Computed defect formation energy and outward shift of the neighbours for a set of point defects in crystals that contain tin

For 14 point defects in crystals that contain tin, the table reports the defect formation energy and outward shift of the neighbours. All entries come from SevenNet-0+D3(BJ) calculations that we run in SevenNet.

```
crystal     crystal structure                                                                      defect  defect formation energy (eV)  mean outward shift of neighbours (Å)
TiSn2Se2S4               P3m1                                 Se vacancy (next to 3 Ti), cell of 35 atoms                         1.911                                  0.27
SnSiO4                   Cmmm       Si vacancy, +1.5% biaxial strain in the (001) plane, cell of 23 atoms                        13.396                                  0.21
Sn4Se3S5                   Cm                                   S vacancy (site 2 of 3), cell of 23 atoms                         1.476                                  0.18
Cd2SnO4                  Pbam                                                Cd vacancy, cell of 27 atoms                         4.247                                  0.14
SnS2                CdI2 type  Sn-on-S antisite, +1% biaxial strain in the (0001) plane, cell of 27 atoms                        −0.126                                  0.07
Ca3SnSe4                 Pmmm                           Sn-on-Se antisite (site 3 of 3), cell of 32 atoms                         2.966                                  0.07
HfSnSe3S                 P3m1                           Sn-on-Se antisite (site 2 of 3), cell of 24 atoms                         1.856                                  0.03
ZnCdSn2O6                  R3                                                Cd vacancy, cell of 39 atoms                         4.814                                  0.03
Ba2TiSnO6               Fm-3m                                                 O vacancy, cell of 29 atoms                         3.877                                  0.02
SnSe2               CdI2 type                                         Se-on-Sn antisite, cell of 27 atoms                         2.438                                 −0.02
SnO2                 P4_2/mnm                                                 O vacancy, cell of 23 atoms                         1.905                                 −0.05
Si2GeSnO8                Cmmm                    O vacancy (next to 1 O, 2 Si and 1 Sn), cell of 23 atoms                         3.867                                 −0.22
TiSnS4                  P-3m1                                                Sn vacancy, cell of 23 atoms                         3.342                                 −0.26
Si3SnO8                    C2                                   O vacancy (site 1 of 4), cell of 23 atoms                         5.210                                 −0.32
```

Across the table, the defect formation energy gives no clear indication of the outward shift of the neighbours. Although the defect formation energy of the O vacancy in Ba2TiSnO6 (3.877 eV) is close to that of the O vacancy in Si2GeSnO8 (3.867 eV), their outward shift of the neighbours differs clearly, at 0.02 Å and −0.22 Å.